This table summarizes calculated values of Fermi velocity and transverse speed of sound for 12 crystals of the NiAs type. Each value comes from PBEsol, as implemented in VASP.

\begin{tabular}{lrr}
\hline
crystal & mean Fermi velocity (×10⁵ m/s) & transverse speed of sound (km/s) \\
\hline
VAs & 2.201 & 3.557 \\
VP & 2.579 & 4.655 \\
VN & 2.790 & 6.138 \\
NbP & 3.671 & 4.173 \\
AlRu & 4.403 & 3.015 \\
HfC & 4.817 & 3.387 \\
NbSe & 4.984 & 3.190 \\
YSb & 5.218 & 2.491 \\
MoAs & 5.257 & 3.626 \\
AlI & 5.617 & 1.397 \\
ZnTe & 5.706 & 1.338 \\
InSn & 10.417 & 1.163 \\
\hline
\end{tabular}

In terms of transverse speed of sound, the table spans from InSn, at 1.163 km/s, up to VN, at 6.138 km/s. Crystals with a higher Fermi velocity tend to have a lower transverse speed of sound.

An example of an exception is provided by MoAs and AlRu. The Fermi velocity is higher for MoAs (5.257 ×10⁵ m/s) than for AlRu (4.403 ×10⁵ m/s), but the transverse speed of sound is higher for MoAs, at 3.626 km/s against 3.015 km/s. The comparison of VN with VAs gives a further case of this kind. With a Fermi velocity of 2.790 ×10⁵ m/s, VN lies above VAs at 2.201 ×10⁵ m/s, and still its transverse speed of sound (6.138 km/s) is higher than that of VAs (3.557 km/s). If we separate the 3 crystals that contain vanadium from the rest, their mean transverse speed of sound is 4.783 km/s, against 2.642 km/s for the others.